### Table of formation energy and net spin moment per atom for crystals of three elements

The table lists the formation energy and net spin moment per atom of 9 crystals of three elements, calculated with PBEsol in VASP. The mean atomic mass column was determined from the composition alone and did not depend on the calculations.

| crystal | structure | mean atomic mass (u) | formation energy (eV/atom) | net moment per atom (μB) |
|---|---|---|---|---|
| AlCo2Ag | Heusler | 63.18 | 0.0692 | 0.33 |
| Fe2CoPd | Cmcm | 69.26 | 0.0648 | 1.83 |
| LaTbFe4 | F-43m | 86.87 | 0.0036 | 2.14 |
| MnFe3Ni12 | P4/mmm | 57.92 | -0.0853 | 1.20 |
| V2TeSe | C2/m | 77.11 | -0.3328 | 0.82 |
| Ti2VFe3 | P-3m1 | 52.37 | -0.3649 | 0.10 |
| CrAgS2 | R-3m | 56.00 | -0.4844 | 0.00 |
| Cs2CoSe2 | Ibam | 96.54 | -0.7129 | 0.60 |
| RbFeF3 | cubic perovskite | 39.66 | -2.2624 | 0.00 |

On the whole, the net spin moment per atom and the mean atomic mass rose together: crystals whose net spin moment per atom was larger mostly also had a higher mean atomic mass. The trend was broken by Fe2CoPd and Cs2CoSe2: although the net spin moment per atom was larger for Fe2CoPd (1.83 μB) than for Cs2CoSe2 (0.60 μB), the mean atomic mass of Fe2CoPd was lower, at 69.26 u against 96.54 u.